To get a feel for how such data can be read, we start from a table of 7 crystals that contain magnesium. Their minimum direct gaps were calculated with revPBE in GPAW. For these calculations we started from crystal structures that had been relaxed with PBE. We should keep in mind that the mean atomic mass is fixed by the formula and is therefore not a calculated result.

| crystal | structure | mean atomic mass (u) | minimum direct gap (eV) |
|---|---|---|---|
| MgSiO3 | R32 | 20.08 | 5.2 |
| MgSiO3 | C2/c | 20.08 | 4.8 |
| MgSiN2 | Pna2_1 | 20.10 | 4.5 |
| MgTi2O5 | Cmcm | 25.00 | 2.9 |
| MgGeO2 | Cmc2_1 | 32.23 | 2.4 |
| MgPbSeS | R3m | 85.63 | 1.2 |
| MgPbS2 | I4/mcm | 73.91 | 0.2 |

Of all the crystals listed, MgSiO3 (R32) has the largest minimum direct gap (5.2 eV) and MgPbS2 the smallest (0.2 eV). The minimum direct gap and the mean atomic mass generally move in opposite directions here: where the minimum direct gap is larger, the mean atomic mass is usually lower. We should not expect the rule to hold for every pair. For MgPbSeS and MgPbS2, the minimum direct gap values are 1.2 eV and 0.2 eV, so MgPbSeS has the larger one, but the mean atomic mass values are 85.63 u and 73.91 u, and the mean atomic mass of MgPbSeS is higher. The mean minimum direct gap is 4.8 eV for the 3 crystals that contain silicon and 1.7 eV for the crystals that remain.